We run Quantum ESPRESSO 7.5 with PBEsol on 12 crystals that contain molybdenum and report their calculated formation energy, volume per atom and density in the table.

| crystal | structure | formation energy (eV/atom) | volume per atom (Å³) | density (g/cm³) |
|---|---|---|---|---|
| TiVMo2Si4 | Pmm2 | -0.39 | 14.13 | 5.9 |
| ZrTaMoSi6 | P2 | -0.58 | 14.50 | 6.8 |
| Ti2MoN3 | P-3m1 | -1.43 | 9.45 | 6.8 |
| TiMo2N | P6_3/mmc | -0.23 | 13.37 | 7.9 |
| ZrNb2MoN4 | P-6m2 | -1.22 | 10.55 | 8.4 |
| TiCo4Mo | F-43m | -0.12 | 11.61 | 9.0 |
| CoMo2 | fluorite | 0.68 | 15.14 | 9.2 |
| WMoBiP3 | Cm | -0.17 | 16.64 | 9.7 |
| ZrWMo4N6 | P3m1 | -0.73 | 10.12 | 10.2 |
| NbW2MoC4 | Pmm2 | -0.24 | 10.51 | 11.9 |
| Ta2MoCN2 | P-6m2 | -0.80 | 10.56 | 13.0 |
| WMo | Cmme | 0.00 | 15.49 | 15.0 |

The volume per atom reaches its maximum for WMoBiP3 (16.64 Å³) and its minimum for Ti2MoN3 (9.45 Å³). Where the volume per atom is larger, the formation energy is usually higher too. An exception is ZrTaMoSi6, whose volume per atom of 14.50 Å³ is larger than that of TiCo4Mo (11.61 Å³), while its formation energy, -0.58 eV/atom, is lower than that of TiCo4Mo, -0.12 eV/atom. A volume per atom of 10.55 Å³ for ZrNb2MoN4 and 10.51 Å³ for NbW2MoC4 puts the two close together, but the formation energy sets them apart: -1.22 eV/atom against -0.24 eV/atom.